## Calculated elastic constant C11, maximum zone-centre phonon frequency without LO shift and elastic constant C12 of crystals that contain cobalt

The following 9 crystals that contain cobalt are listed with their elastic constant C11, maximum zone-centre phonon frequency without LO shift and elastic constant C12, as calculated with MACE-MPA-0 in the program MACE.

```
crystal	structure	C11 (GPa)	max. phonon at Γ, no LO shift (cm⁻¹)	C12 (GPa)
Mn3Ga2Co3	R-3m	248.9	220.7	95.93
Fe2Co2Ni3Pt	P4mm	278.8	233.8	156.78
Mn2CoAgSb2	R3m	116.6	240.3	70.85
Co2Au4Pd3Sb3	P3m1	89.0	246.4	96.22
Mn2CoNi	P4/mmm	215.6	263.9	142.95
CrCoRuSi	F-43m	255.0	276.8	200.60
Al6CoNiRu	P3m1	166.4	295.3	83.30
Al3Co2	P-3m1	226.1	346.1	87.75
Co7Si4	P-6m2	355.9	414.4	205.54
```

On the whole, the elastic constant C12 and the elastic constant C11 rise together: where the elastic constant C12 is higher, the elastic constant C11 is mostly higher too. Co2Au4Pd3Sb3 and Al6CoNiRu go against this tendency. The elastic constant C12 of Co2Au4Pd3Sb3 is higher (96.22 GPa against 83.30 GPa), while its elastic constant C11 is lower: 89.0 GPa against 166.4 GPa.